## Surface energy and mean nearest-neighbour distance of films with (0001) faces

For this part of the report, 12 films with (0001) faces were calculated with SevenNet-0 in SevenNet 0.13.0, and their surface energy and mean nearest-neighbour distance are given in the table.

```
crystal,crystal structure,film,surface energy (J/m²),mean nearest-neighbour distance (Å)
Re(0001),P6_3/mmc,15.7 Å,2.2,2.715
TaNb2Ru9(0001),P-3m1,20.0 Å,2.1,2.679
Ni(0001),hcp,14.3 Å,1.7,2.477
Al2O3(0001),R-3c,6.5 Å,1.5,1.791
Fe3Sn(0001),P6_3/mmc,4.3 Å,1.3,2.533
Ga2O3(0001),R-3c,6.7 Å,0.8,1.883
Au(0001),hcp,17.1 Å,0.7,2.939
La2O3(0001),P-3m1,18.6 Å,0.7,2.436
Sc2O3(0001),P-3m1,5.6 Å,0.4,2.130
Cd(0001),hcp,10.6 Å,0.3,3.037
LiTaO3(0001),R-3,14.5 Å,0.3,1.964
K2O(0001),P-3,4.5 Å,-0.1,2.650
```

- Of all the crystals in the table, Cd(0001) had the largest mean nearest-neighbour distance (3.037 Å), and Al2O3(0001) had the smallest mean nearest-neighbour distance (1.791 Å).
- No clear relation between mean nearest-neighbour distance and surface energy could be seen in this table.
- TaNb2Ru9(0001) and K2O(0001) had almost the same mean nearest-neighbour distance (2.679 Å and 2.650 Å), but their surface energy differed clearly, at 2.1 J/m² and -0.1 J/m².